# Crystals with the cubic Laves structure: lattice parameter a, minimum optical phonon frequency and maximum zone-centre phonon frequency without LO shift

For 6 crystals with the cubic Laves structure, the lattice parameter a, minimum optical phonon frequency and maximum zone-centre phonon frequency without LO shift were computed with PW91, using SIESTA. The results are given in the table.

| crystal | a (Å) | min. optical phonon at Γ (cm⁻¹) | max. phonon at Γ, no LO shift (cm⁻¹) |
|---|---|---|---|
| ZrW2 | 7.666 | 132 | 253.0 |
| SrAl2 | 8.288 | 128 | 285.3 |
| LuAl2 | 7.737 | 112 | 428.4 |
| BaAl2 | 8.534 | 98 | 237.9 |
| LaAl2 | 8.168 | 105 | 309.9 |
| ScAl2 | 7.598 | 159 | 468.4 |

The lattice parameter a is largest for BaAl2 (8.534 Å) and smallest for ScAl2 (7.598 Å). The lattice parameter a and the minimum optical phonon frequency tend to move in opposite directions here: a larger lattice parameter a usually comes with a lower minimum optical phonon frequency. Compare SrAl2 with LuAl2. Although SrAl2 has the larger lattice parameter a (8.288 Å versus 7.737 Å), its minimum optical phonon frequency of 128 cm⁻¹ is higher than the 112 cm⁻¹ of LuAl2.